The table lists formation energy and density for 7 crystals of space group Pm that contain silicon, calculated with PBEsol in VASP 6.6.1. The column of mean atomic mass follows directly from each formula.

```
crystal,formation energy (eV/atom),density (g/cm³),mean atomic mass (u)
Ni2PtIrSi2Ge2,-0.51,10.6,88
TaSi5Ge3C3,0.27,5.5,48
HfTiNb2Si4,-0.76,7.1,66
Ti5Ni3Si8,-0.64,5.0,40
ZrSiC2,-0.26,5.0,36
HfTiMo2Si4,-0.55,7.5,66
Ti4Nb4Si5Ge3,-0.48,6.2,58
```

A higher mean atomic mass tends to go with a higher density. Mean atomic mass in u, divided by volume per atom in Å³ and multiplied by 1.6605, gives the density in g/cm³.